Listed below are 10 crystals of space group Pmm2 together with their Young's modulus and minimum optical phonon frequency. All values were calculated with PET-OMat-S using UPET 0.3.1.

```
crystal,Young's modulus (GPa),min. optical phonon at Γ (cm⁻¹)
NbW3C2N2,576,153.13
B3AsP2,310,145.49
TiAlNi6,176,126.79
CoRhRu2,331,120.02
AlNi2Sb,84,98.12
PtIrW2,407,97.57
Ta3Nb3Sb2,185,85.00
Al4SbAs3,92,67.55
AlCu6Bi,77,63.72
LaZrHf2,84,60.00
```

The highest minimum optical phonon frequency in the table is found for NbW3C2N2 (153.13 cm⁻¹), the lowest for LaZrHf2 (60.00 cm⁻¹). In general, the minimum optical phonon frequency is higher where the Young's modulus is higher. PtIrW2 and TiAlNi6 go against this. Although the Young's modulus of PtIrW2 (407 GPa) is higher than that of TiAlNi6 (176 GPa), a lower minimum optical phonon frequency is obtained for PtIrW2: 97.57 cm⁻¹ against 126.79 cm⁻¹.